**Mean nearest-neighbour distance, density and effective hole mass in crystals that contain lutetium**

Here we collect the mean nearest-neighbour distance, density and effective hole mass of 13 crystals that contain lutetium. The values come from calculations with PBEsol, run in CP2K.

```
crystal,structure,mean nearest-neighbour distance (Å),density (g/cm³),hole mass (mₑ)
Lu4ZrSe4O4,C2/m,2.34,8.1,0.39
Lu2GaInO6,P-6m2,2.06,8.1,1.22
LuScTi2O7,C2/m,1.88,4.8,1.34
LuYO3,P3m1,2.23,8.0,0.87
CsLuSeS,P2/m,2.92,6.0,0.40
LuYScAlO6,R3,2.02,6.1,1.93
LuScNb2O8,P2,1.95,6.2,2.32
LuTaO4,P-4m2,2.07,10.6,1.39
LuScTi2O7,C2/c,1.88,4.8,1.41
LuYV2O8,I-4,1.83,6.0,1.98
Lu2TaNbO8,P2,1.96,8.9,1.73
LaLuAl2O6,Imm2,1.98,7.3,0.99
Lu4HfSe4O4,C2/m,2.33,8.8,0.41
```

The mean nearest-neighbour distance and the effective hole mass tend to move in opposite directions. A larger mean nearest-neighbour distance usually goes with a smaller effective hole mass. An exception is LuYScAlO6. Its mean nearest-neighbour distance of 2.02 Å is larger than the 1.88 Å of LuScTi2O7 (C2/m). Its effective hole mass of 1.93 mₑ is larger than the 1.34 mₑ of LuScTi2O7 (C2/m). Crystals that contain selenium number 3. On average their effective hole mass is 0.40 mₑ, against 1.52 mₑ for the others.